# Data set on crystals of space group P-3m1, with density and mean nearest-neighbour distance

The values below were calculated, not measured. They cover density and mean nearest-neighbour distance for 15 crystals of space group P-3m1 and were obtained with PBEsol in VASP. The mean atomic mass needed no calculation beyond the formula.

```
crystal     mean atomic mass (u)  density (g/cm³)  mean nearest-neighbour distance (Å)
PtRu                         148            17.28                               2.6400
Ga2InBi3                     147             9.24                               3.0707
CrAuTe2                      126             9.28                               2.7929
Cu5Au3Sb8                    118             9.57                               2.6579
Ta2WC3                        97            15.02                               2.2001
MgHfIn2Se4                    94             5.88                               2.6529
NiCuRu4                       88            11.40                               2.5919
BaCa2As2                      73             3.82                               3.0224
NiSnS2                        60             5.83                               2.4774
ReW2O9                        58             7.07                               1.8858
Na2PtC2                       53             4.85                               1.9625
Ti2NbCN2                      38             6.39                               2.1393
Si5Ge                         36             2.89                               2.3612
Ca2PF                         33             2.48                               2.7682
Sc2CF2                        28             3.66                               2.2022
```

In density, the table spanned 2.48 g/cm³ (Ca2PF) to 17.28 g/cm³ (PtRu). In most pairs of crystals, the one with the higher mean atomic mass also had the higher density. The comparison of BaCa2As2 with Ti2NbCN2 ran the other way. With 73 u against 38 u, BaCa2As2 had the higher mean atomic mass, yet its density of 3.82 g/cm³ was lower than the 6.39 g/cm³ of Ti2NbCN2. Volume per atom explains why BaCa2As2 was less dense than Ti2NbCN2 even with heavier atoms. Each atom of BaCa2As2 occupied 31.907 Å³, each atom of Ti2NbCN2 only 9.910 Å³, and density is the mean atomic mass divided by the volume per atom. Ga2InBi3 and Ta2WC3 were a further exception: Ga2InBi3 had the higher mean atomic mass (147 u against 97 u), yet its density was lower than that of Ta2WC3 (9.24 g/cm³ against 15.02 g/cm³). The lower density of Ga2InBi3 compared with Ta2WC3, despite its heavier atoms, came from the volume per atom: 26.399 Å³ for Ga2InBi3 against 10.721 Å³ for Ta2WC3. Density is mean atomic mass over volume per atom, so the extra volume outweighed the heavier atoms.